# Mean nearest-neighbour distance and work function of films with (110) faces

For 13 films with (110) faces the table gives mean nearest-neighbour distance and work function. The numbers were calculated with PBEsol, run in Quantum ESPRESSO.

| crystal | crystal structure | film | mean nearest-neighbour distance (Å) | work function (eV) |
|---|---|---|---|---|
| WMoN(110) | Imma | 5.9 Å | 2.00 | 4.38 |
| W6C5(110) | C2/m | 8.7 Å | 2.02 | 4.45 |
| HfTi2CN2(110) | I4/mmm | 4.4 Å | 2.08 | 2.80 |
| NaAgO(110) | half-Heusler | 9.9 Å | 2.24 | 3.48 |
| TiCo(110) | CsCl type | 4.1 Å | 2.36 | 4.14 |
| Si(110) | I4_1/amd | 21.9 Å | 2.46 | 4.80 |
| TiSi(110) | rock salt | 10.7 Å | 2.49 | 4.48 |
| Li2GaPTe(110) | P4/mmm | 10.1 Å | 2.51 | 4.58 |
| AlRu2W(110) | Heusler | 10.7 Å | 2.56 | 4.84 |
| Al3CuRu(110) | I4mm | 4.4 Å | 2.56 | 4.64 |
| Mo(110) | bcc | 6.6 Å | 2.64 | 4.79 |
| Ag(110) | fcc | 5.7 Å | 2.79 | 4.25 |
| Na2HgSn(110) | F-43m | 5.1 Å | 2.97 | 2.68 |

Looking at mean nearest-neighbour distance, the range runs from 2.00 Å for WMoN(110) up to 2.97 Å for Na2HgSn(110). Knowing the work function here tells you little about the mean nearest-neighbour distance. Compare W6C5(110) and TiSi(110): the work function is almost equal (4.45 eV against 4.48 eV), the mean nearest-neighbour distance is not (2.02 Å against 2.49 Å).